For 8 crystals that contain oxygen, the table gives formation energy, maximum zone-centre phonon frequency without LO shift and volume per atom. The values come from r2SCAN calculations that I run in the unnamed plane-wave code. The column with the mean atomic mass needs no calculation beyond the formula.

```
crystal    structure  formation energy (eV/atom)  max. phonon at Γ, no LO shift (cm⁻¹)  mean atomic mass (u)  volume per atom (Å³)
Ti2N2O        I4/mmm                       -2.18                                   777                  27.9                  14.1
MgZnO2          Cmmm                       -2.22                                   602                  30.4                  12.3
Ca2ScRuO6      Fm-3m                       -2.65                                   877                  32.2                  12.3
Ca2CdO3        P-3m1                       -2.58                                   506                  40.1                  13.5
ScTaO4          P2/c                       -3.49                                   831                  48.3                  11.6
CsLaZr2O6       Amm2                       -3.43                                   722                  55.0                  14.7
LaYTa2O8          C2                       -3.53                                   813                  59.8                  13.0
SrPb3O4         I4mm                       -1.61                                   484                  96.7                  20.5
```

Crystals with a larger volume per atom mostly have a lower maximum zone-centre phonon frequency without LO shift, though not without exception. Against this tendency, Ti2N2O has a larger volume per atom than MgZnO2 (14.1 Å³ against 12.3 Å³) and yet a higher maximum zone-centre phonon frequency without LO shift (777 cm⁻¹ against 602 cm⁻¹). The maximum zone-centre phonon frequency without LO shift ranges from 484 cm⁻¹ for SrPb3O4 up to 877 cm⁻¹ for Ca2ScRuO6. These calculations do not show whether all of these crystals can be made, and some of them exist only on paper.